Calculated minimum direct gaps of crystals of two elements

For 16 crystals of two elements, the table gives the minimum direct gaps obtained from MS2 calculations in GPAW. The crystal structures had been relaxed with PBEsol before these calculations. The mean atomic mass is not a calculated result but follows from the formula.

| crystal | structure | mean atomic mass (u) | minimum direct gap (eV) |
|---|---|---|---|
| PbBr2 | rutile | 122 | 2.81 |
| ZnO | P4_2/mnm | 41 | 0.72 |
| FeSi | P2_13 | 42 | 0.63 |
| NaF | rock salt | 21 | 6.66 |
| SiC | wurtzite | 20 | 4.39 |
| Na3As | P6_3/mmc | 36 | 0.54 |
| CdTe | zinc blende | 120 | 1.02 |
| Na3Sb | P6_3/mmc | 48 | 0.88 |
| GaP | zinc blende | 50 | 2.54 |
| Si2Ge | P3m1 | 43 | 1.82 |
| HfO2 | fluorite | 70 | 4.05 |
| Si3Ge | R3m | 39 | 1.73 |
| ZnTe | P6_222 | 96 | 0.78 |
| SnO2 | fluorite | 50 | 1.75 |
| Rb3Bi | Fm-3m | 116 | 0.59 |
| Na3P | P6_3/mmc | 25 | 0.88 |

Of all entries, NaF shows the largest minimum direct gap and Na3As the smallest, with 6.66 eV and 0.54 eV respectively. Between the mean atomic mass and the minimum direct gap, no clear relation can be seen in these results. For Na3P 0.88 eV, Na3As 0.54 eV, Na3Sb 0.88 eV, which differ only in one element taken further down its group, the minimum direct gap shows no steady trend.